# Mean nearest-neighbour distance and minimum direct gap in a set of films with (110) faces

For 12 films with (110) faces, the mean nearest-neighbour distance and minimum direct gap were calculated with r2SCAN using the unnamed code, and the results are given below.

| crystal | crystal structure | film | mean nearest-neighbour distance (Å) | minimum direct gap (eV) |
|---|---|---|---|---|
| LiF(110) | rock salt | 4.3 Å | 1.94 | 6.55 |
| LaTaO4(110) | Cmc2_1 | 7.6 Å | 1.98 | 4.42 |
| Ca2Ge3O8(110) | C2/m | 15.4 Å | 1.89 | 3.78 |
| ZrTiO4(110) | C2/m | 11.0 Å | 1.88 | 3.73 |
| TiO2(110) | C2/m | 3.6 Å | 1.81 | 3.65 |
| ZnMoO4(110) | P2/c | 7.2 Å | 1.80 | 2.94 |
| MgO(110) | rock salt | 19.3 Å | 2.07 | 2.76 |
| ZnCdO2(110) | P4/mmm | 9.2 Å | 2.16 | 1.95 |
| In2SbAs(110) | I-42d | 8.9 Å | 2.68 | 1.09 |
| Sc3In2N5(110) | C2/m | 9.1 Å | 2.12 | 1.00 |
| ScPdSb(110) | half-Heusler | 4.4 Å | 2.58 | 0.66 |
| TaAgS3(110) | Cmcm | 9.7 Å | 2.43 | 0.48 |

As a tendency, the minimum direct gap decreases as the mean nearest-neighbour distance increases, so crystals with a larger mean nearest-neighbour distance mostly show a smaller minimum direct gap. An exception is LiF(110), whose mean nearest-neighbour distance of 1.94 Å is larger than that of ZnMoO4(110) (1.80 Å), while its minimum direct gap, 6.55 eV, is larger than that of ZnMoO4(110), 2.94 eV. The tendency also fails for LaTaO4(110) and TiO2(110). Although LaTaO4(110) has the larger mean nearest-neighbour distance, 1.98 Å against 1.81 Å for TiO2(110), its minimum direct gap of 4.42 eV is larger than that of TiO2(110), which is 3.65 eV.